### Table of gap between filled and empty levels and maximum atomic spin moment for lead-doped crystals

The table lists the gap between filled and empty levels and maximum atomic spin moment of 9 lead-doped crystals, all calculated with mBJ in VASP. The calculations start from crystal structures that r2SCAN has already relaxed.

| crystal | crystal structure | defect | gap between filled and empty levels (eV) | max. spin moment of an atom (μB) |
|---|---|---|---|---|
| GaAgO2 | R-3m | Pb-doped, cell of 28 atoms | 0.000 | 0.452 |
| ScN | zinc blende | Pb-doped, cell of 32 atoms | 0.775 | 0.171 |
| AlAgS2 | I-42d | Pb-doped, cell of 32 atoms | 0.414 | 0.159 |
| Al2B3N5 | R3m | Pb-doped, cell of 40 atoms | 0.839 | 0.313 |
| NaHF2 | R-3m | Pb-doped, cell of 32 atoms | 3.451 | 0.374 |
| Cr2CdSe4 | spinel | Pb-doped, cell of 28 atoms | 0.027 | 2.880 |
| K2NaGaAs2 | C2/c | Pb-doped, cell of 24 atoms | 0.129 | 0.101 |
| YScInN3 | P3m1 | Pb-doped, cell of 24 atoms | 0.000 | 0.213 |
| Sc2AlIn3N6 | Pm | Pb-doped, cell of 24 atoms | 0.000 | 0.188 |

The maximum atomic spin moment does not follow the gap between filled and empty levels in any clear way across these crystals.